# Computed minimum direct gap and ionisation energy across films that contain arsenic

This table holds calculated minimum direct gap and ionisation energy for 12 films that contain arsenic. The method was PW91, and the program was GPAW. Before these calculations, the geometries were relaxed with PBE.

```json
[
  {"crystal": "Al2Ga4Sb4AsP(010)", "crystal structure": "–", "film": "9 Å, P at the surface", "minimum direct gap (eV)": 0.66, "ionisation energy (eV)": 4.8},
  {"crystal": "GaInSbAs(11-20)", "crystal structure": "P3m1", "film": "6.5 Å", "minimum direct gap (eV)": 0.89, "ionisation energy (eV)": 4.8},
  {"crystal": "Co2SbAsS2(001)", "crystal structure": "P2_1", "film": "11.5 Å", "minimum direct gap (eV)": 0.32, "ionisation energy (eV)": 4.8},
  {"crystal": "AlGaAsN(11-20)", "crystal structure": "R3m", "film": "5.3 Å", "minimum direct gap (eV)": 0.60, "ionisation energy (eV)": 4.9},
  {"crystal": "AlGaInAs3(010)", "crystal structure": "–", "film": "10 Å, As at the surface", "minimum direct gap (eV)": 0.93, "ionisation energy (eV)": 5.0},
  {"crystal": "GaInAsP(010)", "crystal structure": "Cm", "film": "8.3 Å", "minimum direct gap (eV)": 1.23, "ionisation energy (eV)": 5.0},
  {"crystal": "GaIn2As2P(100)", "crystal structure": "Imm2", "film": "6.3 Å", "minimum direct gap (eV)": 0.96, "ionisation energy (eV)": 5.0},
  {"crystal": "Al5Ga5In5As9P6(010)", "crystal structure": "–", "film": "10 Å, P at the surface", "minimum direct gap (eV)": 0.93, "ionisation energy (eV)": 5.2},
  {"crystal": "Ga5InAs3P3(10-10)", "crystal structure": "P31m", "film": "12.0 Å", "minimum direct gap (eV)": 1.28, "ionisation energy (eV)": 5.2},
  {"crystal": "AlAs(110)", "crystal structure": "zinc blende", "film": "8.1 Å", "minimum direct gap (eV)": 1.69, "ionisation energy (eV)": 5.4},
  {"crystal": "AlIn2AsP2(11-20)", "crystal structure": "P3m1", "film": "4.2 Å", "minimum direct gap (eV)": 2.05, "ionisation energy (eV)": 5.4},
  {"crystal": "Ga5AsP4(100)", "crystal structure": "Imm2", "film": "3.9 Å", "minimum direct gap (eV)": 1.89, "ionisation energy (eV)": 5.6}
]
```

The minimum direct gap spans from 0.32 eV for Co2SbAsS2(001) to 2.05 eV for AlIn2AsP2(11-20). A larger minimum direct gap usually goes with a higher ionisation energy in this table.

The trend fails for GaInAsP(010) against Al5Ga5In5As9P6(010). Minimum direct gap: 1.23 eV and 0.93 eV. Ionisation energy: 5.0 eV and 5.2 eV. The ionisation energy of GaInAsP(010) is lower despite the larger minimum direct gap. One more exception concerns GaInSbAs(11-20) and AlGaAsN(11-20). The minimum direct gap is 0.89 eV for GaInSbAs(11-20) and 0.60 eV for AlGaAsN(11-20), so it is larger for GaInSbAs(11-20). The ionisation energy is 4.8 eV for GaInSbAs(11-20) and 4.9 eV for AlGaAsN(11-20). So GaInSbAs(11-20) has the lower ionisation energy here as well. Among the 3 crystals that contain antimony, the mean minimum direct gap is 0.62 eV. Among the others it is 1.28 eV.